## A table of longitudinal speed of sound, transverse speed of sound, shear modulus and mean nearest-neighbour distance for crystals that contain magnesium

I ran PET-OMAD-S calculations in UPET for 11 crystals that contain magnesium, and the table below gives the longitudinal speed of sound, transverse speed of sound, shear modulus and mean nearest-neighbour distance that came out of them.

```
crystal       structure  longitudinal speed of sound (km/s)  transverse speed of sound (km/s)  shear modulus (GPa)  mean nearest-neighbour distance (Å)
MgZnAu2Pt8           Cm                                3.89                             1.708                54.12                               2.7350
Mg3As2            P-3m1                                4.96                             2.634                24.47                               2.6629
MgZn8CdSe10          Pm                                4.20                             2.165                24.25                               2.4509
MgCd3Te4             Cm                                3.22                             1.524                12.34                               2.8003
Mg2AuRh          P4/mmm                                4.10                             1.946                35.00                               2.7351
Mg2Zn4Te3S3          Cm                                4.26                             2.153                20.43                               2.4361
Mg3PbS4           Pm-3m                                5.36                             3.103                40.89                               2.7126
MgGeSe3             R-3                                4.25                             2.097                21.99                               2.5643
LiMg2Ag3          P-3m1                                3.72                             1.753                19.04                               2.7755
MgGeSbAs     I2_12_12_1                                4.04                             2.078                19.01                               2.5507
MgGeS3              R-3                                5.89                             3.070                32.25                               2.4081
```

The transverse speed of sound and the longitudinal speed of sound broadly go together here, so that a higher transverse speed of sound usually comes with a higher longitudinal speed of sound. An example that does not follow the pattern is MgZn8CdSe10, whose transverse speed of sound of 2.165 km/s exceeds the 2.153 km/s of Mg2Zn4Te3S3, while the longitudinal speed of sound of MgZn8CdSe10 (4.20 km/s) is lower than that of Mg2Zn4Te3S3 (4.26 km/s). No crystal in the table has a transverse speed of sound above that of Mg3PbS4, which is 3.103 km/s, or below that of MgCd3Te4, which is 1.524 km/s. The mean transverse speed of sound is 2.775 km/s for the 3 crystals that contain sulfur and 1.988 km/s for all the others.

Calculations like these leave open whether all of the crystals can be made, and some have so far only been described on paper.